All values in this table were calculated with PBEsol, using VASP. It covers the lattice parameter a, density and maximum zone-centre phonon frequency without LO shift of 15 crystals of the NiAs type.

| crystal | a (Å) | density (g/cm³) | max. phonon at Γ, no LO shift (cm⁻¹) |
|---|---|---|---|
| CaTe | 4.395 | 4.40 | 251.3 |
| InTe | 4.244 | 6.80 | 146.9 |
| PbSe | 4.214 | 8.26 | 145.8 |
| TiBi | 4.146 | 9.23 | 227.3 |
| AgAs | 4.042 | 7.83 | 199.7 |
| CrTe | 4.037 | 7.14 | 226.4 |
| IrSn | 3.984 | 13.43 | 176.7 |
| ZnAu | 3.939 | 12.05 | 186.6 |
| RhB | 3.359 | 9.47 | 589.6 |
| CrS | 3.350 | 5.23 | 324.1 |
| FeS | 3.287 | 6.21 | 358.2 |
| BeS | 3.273 | 2.82 | 597.4 |
| FeP | 3.271 | 6.25 | 371.2 |
| BP | 3.034 | 3.43 | 397.5 |
| CuIr | 2.660 | 16.32 | 254.7 |

Crystals with a larger lattice parameter a generally had a lower maximum zone-centre phonon frequency without LO shift. The trend did not hold for CaTe compared with IrSn. Although CaTe had the larger lattice parameter a (4.395 Å versus 3.984 Å), its maximum zone-centre phonon frequency without LO shift (251.3 cm⁻¹) was higher than that of IrSn (176.7 cm⁻¹). The tendency likewise did not hold for RhB and CuIr. The lattice parameter a of RhB was larger at 3.359 Å, compared with 2.660 Å for CuIr, while its maximum zone-centre phonon frequency without LO shift was higher, at 589.6 cm⁻¹ compared with 254.7 cm⁻¹. The mean lattice parameter a was 4.225 Å among the 3 crystals that contain tellurium and 3.547 Å among the rest. BeS and FeP had nearly the same lattice parameter a (3.273 Å and 3.271 Å) but clearly different maximum zone-centre phonon frequency without LO shift: 597.4 cm⁻¹ against 371.2 cm⁻¹. Of all entries, CaTe had the largest lattice parameter a (4.395 Å) and CuIr the smallest (2.660 Å).